The rows hold 18 crystals of four elements. Their mean nearest-neighbour distance, density and formation energy are calculated values, obtained with r2SCAN in the unnamed plane-wave code. Mean atomic mass comes from the formula alone, not from the calculations. Some of these crystals exist only on paper. Calculations of this kind do not show which ones can be made.

```
crystal              mean nearest-neighbour distance (Å)  mean atomic mass (u)  density (g/cm³)  formation energy (eV/atom)
Be2Pb2AsP3 (R3m)                                  2.3485                    75             5.71                        0.01
CuAgAu4Sn6 (R3)                                   2.7452                   139            10.37                       −0.07
In8As4P3N (R3m)                                   2.4655                    83             5.37                       −0.26
CrW3C2N2 (Fmm2)                                   2.1393                    82            13.89                       −0.28
Sn8Te4SeS3 (R-3m)                                 3.0024                   102             5.95                       −0.32
Ni3PdSi2Ge2 (Pm)                                  2.3245                    60             7.52                       −0.37
Ga5SbAs3P (R3m)                                   2.4432                    73             5.15                       −0.39
AlGaInAs3 (Imm2)                                  2.4932                    73             4.91                       −0.48
ZrTa2MoSi2 (Fmm2)                                 2.6113                   101            10.24                       −0.56
TiNbCN (P4mm)                                     2.1596                    42             6.62                       −1.23
LaLuNb2S8 (I-4)                                   2.3919                    63             4.44                       −1.50
HfSiGe2O8 (Cmm2)                                  1.8480                    40             6.83                       −2.45
MgAlGaO4 (Imma)                                   1.9357                    26             4.43                       −2.81
Ba2LaTaO6 (P4/mmm)                                2.2717                    69             6.86                       −3.09
RbLuTi2O6 (Amm2)                                  1.9936                    45             6.22                       −3.20
Ba3Hf2TaO9 (P4/mmm)                               2.2357                    73             8.48                       −3.47
LaScAl2O6 (I-42m)                                 1.9754                    33             5.45                       −3.48
La2YAl3O9 (P4/mmm)                                2.0213                    39             6.20                       −3.58
```

At the top for mean nearest-neighbour distance stands Sn8Te4SeS3, with 3.0024 Å. At the bottom stands HfSiGe2O8, with 1.8480 Å. Mean atomic mass and mean nearest-neighbour distance go together, as a rule. A higher mean atomic mass mostly comes with a larger mean nearest-neighbour distance. Exceptions exist. Take CrW3C2N2: its mean atomic mass, 82 u, is higher than that of LaLuNb2S8, 63 u. Yet its mean nearest-neighbour distance, 2.1393 Å, is smaller than that of LaLuNb2S8, 2.3919 Å.